Computed volume per atom and density of crystals of space group P2_12_12_1

This table gives calculated values of the volume per atom and density for 9 crystals of space group P2_12_12_1. The calculations used PET-OMat-S and were carried out in UPET. The mean atomic mass follows from the formula of each compound and is included for reference, not as a calculated result.

| crystal | volume per atom (Å³) | density (g/cm³) | mean atomic mass (u) |
|---|---|---|---|
| SiO2 | 15.30 | 2.174 | 20.0 |
| NaAs | 24.91 | 3.263 | 49.0 |
| TeO2 | 17.01 | 5.192 | 53.2 |
| Ba3B2N4 | 19.85 | 4.551 | 54.4 |
| Rb2SnO2 | 25.54 | 4.182 | 64.3 |
| Rb2Se5 | 36.44 | 3.683 | 80.8 |
| Cs2Se5 | 40.80 | 3.842 | 94.4 |
| LuAgSe2 | 24.16 | 7.575 | 110.2 |
| CsSb | 49.87 | 4.240 | 127.3 |

In general, the mean atomic mass tends to be higher where the volume per atom is larger. A counterexample is provided by NaAs and Ba3B2N4. With a volume per atom of 24.91 Å³, NaAs exceeds the 19.85 Å³ of Ba3B2N4 in this respect, yet its mean atomic mass is lower: 49.0 u, as opposed to 54.4 u for Ba3B2N4.